Elastic constant C44, Young's modulus and longitudinal speed of sound for a set of crystals that contain indium

The elastic constant C44, Young's modulus and longitudinal speed of sound in the following table are calculated values. They were obtained with PET-OMAD-S in UPET for 11 crystals that contain indium.

| crystal | C44 (GPa) | Young's modulus (GPa) | longitudinal speed of sound (km/s) |
|---|---|---|---|
| Al4InP5 (R3m) | 33.6 | 99.9 | 6.66 |
| Zr4AlInN2 (P-6m2) | 86.1 | 200.1 | 5.95 |
| Al2InSbAs2 (I-4m2) | 37.9 | 74.1 | 4.56 |
| ScInN2 (P-4m2) | 55.1 | 117.1 | 6.07 |
| In6As5P (P3m1) | 22.8 | 68.2 | 4.07 |
| GaIn3P4 (P-43m) | 42.4 | 83.2 | 4.86 |
| YSc2In2N5 (R3m) | 83.9 | 255.5 | 6.96 |
| AlInBi2 (R-3m) | 29.8 | 43.1 | 2.86 |
| AlIn4Sb4As (R3m) | 20.5 | 60.0 | 3.79 |
| TaInC2 (P6_3mc) | 39.9 | 120.5 | 4.85 |
| Sc2GaInN4 (R-3m) | 73.5 | 230.4 | 7.12 |

The Young's modulus and the longitudinal speed of sound tend to move together in this table, although not every pair of crystals follows the pattern. Not every pair fits. Take Zr4AlInN2 (Young's modulus 200.1 GPa, longitudinal speed of sound 5.95 km/s) and Al4InP5 (Young's modulus 99.9 GPa, longitudinal speed of sound 6.66 km/s): Zr4AlInN2 has the higher Young's modulus, yet its longitudinal speed of sound is lower. Averaged over the 3 crystals that contain scandium, the longitudinal speed of sound comes to 6.72 km/s. The other crystals average 4.70 km/s.